### Point defects in crystals that contain cadmium: distance to the site's neighbours and change in volume per atom

Below are PBEsol results for 12 point defects in crystals that contain cadmium. The calculations were run in VASP and give the distance to the site's neighbours and change in volume per atom of each crystal.

```
crystal      crystal structure                      defect  mean distance to neighbours (Å)  change in volume (%)
Zn2CdO3                     R3                     4.17% N                            1.958                  -0.3
CdO                zinc blende  Mg-doped, cell of 32 atoms                            1.988                  -2.0
Cd4Se3S                  P-43m  Ga-doped, cell of 32 atoms                            2.438                  -0.2
Cd4TeSe3                  Pmm2                    12.5% Al                            2.461                  -0.9
ZnCd3Se2S2                P3m1  Ga-doped, cell of 32 atoms                            2.534                   1.1
MgCd2Te3                  Imm2  Zn-doped, cell of 30 atoms                            2.649                  -1.2
Zn2CdSe3                  P3m1  Sb-doped, cell of 24 atoms                            2.791                   1.7
CdSnP2                     R3m                    7.14% Te                            2.794                   3.0
CdPt3               Cu3Au type  Pb-doped, cell of 32 atoms                            2.848                   0.9
ZnCd6Te7                    Cm                    8.33% In                            2.908                   1.4
Cd3Hg3Se4S2               P3m1  Br-doped, cell of 36 atoms                            2.945                   1.4
CdTe               zinc blende   I-doped, cell of 32 atoms                            3.045                   1.7
```

The change in volume per atom of CdSnP2 with 7.14% Te is the largest in this set, at 3.0 %. At the other end, Mg-doped CdO has a change in volume per atom of -2.0 %. In this table, change in volume per atom and distance to the site's neighbours mostly rise together. A few crystals may depart from this. Ga-doped Cd4Se3S and Zn-doped MgCd2Te3 run against this trend. Ga-doped Cd4Se3S has the larger change in volume per atom (-0.2 % against -1.2 %). Yet its distance to the site's neighbours is smaller, at 2.438 Å against 2.649 Å. The tendency also fails for CdSnP2 with 7.14% Te compared with Br-doped Cd3Hg3Se4S2. The change in volume per atom is 3.0 % for CdSnP2 with 7.14% Te and 1.4 % for Br-doped Cd3Hg3Se4S2, so CdSnP2 with 7.14% Te has the larger change in volume per atom. The distance to the site's neighbours is 2.794 Å for CdSnP2 with 7.14% Te and 2.945 Å for Br-doped Cd3Hg3Se4S2, so that of CdSnP2 with 7.14% Te is smaller.